Results for crystals of space group P3m1: maximum zone-centre phonon frequency without LO shift, effective electron mass, minimum optical phonon frequency and refractive index

Listed here are maximum zone-centre phonon frequency without LO shift, effective electron mass, minimum optical phonon frequency and refractive index for 6 crystals of space group P3m1. The values were obtained from calculations with PBE+D3(BJ) in VASP 6.6.1.

| crystal | max. phonon at Γ, no LO shift (cm⁻¹) | electron mass (mₑ) | min. optical phonon at Γ (cm⁻¹) | long-wavelength refractive index |
|---|---|---|---|---|
| W2Se3S | 412 | 0.469 | 27.55 | 3.58 |
| GaAlP2 | 442 | 0.285 | 86.12 | 3.03 |
| Ga4SeS3 | 350 | 0.175 | 21.38 | 2.62 |
| Al4SeS3 | 492 | 0.513 | 26.19 | 2.49 |
| ScAlO3 | 790 | 0.451 | 133.29 | 1.98 |
| Sr2I3Br | 156 | 0.735 | 19.76 | 1.86 |

At the top of the range in maximum zone-centre phonon frequency without LO shift stands ScAlO3 with 790 cm⁻¹. At the bottom stands Sr2I3Br with 156 cm⁻¹. Where the minimum optical phonon frequency is higher, the maximum zone-centre phonon frequency without LO shift is usually higher too. Not all crystals follow this pattern. For W2Se3S, the minimum optical phonon frequency is 27.55 cm⁻¹ and thus higher than the 26.19 cm⁻¹ of Al4SeS3, while the maximum zone-centre phonon frequency without LO shift of W2Se3S (412 cm⁻¹) is lower than that of Al4SeS3 (492 cm⁻¹).